### Results for films with (11-20) faces: electron affinity, ionisation energy and minimum direct gap

For 9 films with (11-20) faces, the electron affinity, ionisation energy and minimum direct gap were computed with SIESTA using AM05. The values are collected in the table below. The structures used here are those obtained from a preceding relaxation with r2SCAN.

```
crystal             crystal structure    film  electron affinity (eV)  ionisation energy (eV)  minimum direct gap (eV)
Cd4TeS3(11-20)                   R-3m   7.8 Å                     4.6                    4.98                    0.372
AlGa4P5(11-20)                    R3m   7.7 Å                     4.1                    5.30                    1.601
Cd5SeS4(11-20)                    R3m   8.3 Å                     4.0                    5.80                    1.835
CdSnPbTe3(11-20)                 P3m1   4.4 Å                     3.9                    4.82                    1.142
Al4GaAsP4(11-20)                  R3m   3.9 Å                     3.5                    5.69                    2.213
Zn2Cd3Se2S3(11-20)                R3m   4.0 Å                     3.4                    6.00                    2.576
CdPbTeS(11-20)                    R3m   6.3 Å                     3.0                    4.93                    2.060
LiNbO3(11-20)                     R3c   5.1 Å                     2.6                    6.10                    3.517
Ca2PI(11-20)                     R-3m  12.9 Å                     1.8                    3.37                    1.592
```

The minimum direct gap ranges from 0.372 eV for Cd4TeS3(11-20) to 3.517 eV for LiNbO3(11-20). Crystals with a higher ionisation energy tend to have a larger minimum direct gap as well.

The tendency is not without exceptions. Thus Cd4TeS3(11-20) has a higher ionisation energy than Ca2PI(11-20) (4.98 eV against 3.37 eV), yet its minimum direct gap is smaller: 0.372 eV compared with 1.592 eV. A further exception is provided by AlGa4P5(11-20) and CdPbTeS(11-20). Although AlGa4P5(11-20) has the higher ionisation energy (5.30 eV against 4.93 eV), its minimum direct gap is smaller than that of CdPbTeS(11-20) (1.601 eV against 2.060 eV). Between Cd4TeS3(11-20) and CdPbTeS(11-20), the ionisation energy hardly differs (4.98 eV compared with 4.93 eV), while the minimum direct gap differs markedly (0.372 eV compared with 2.060 eV).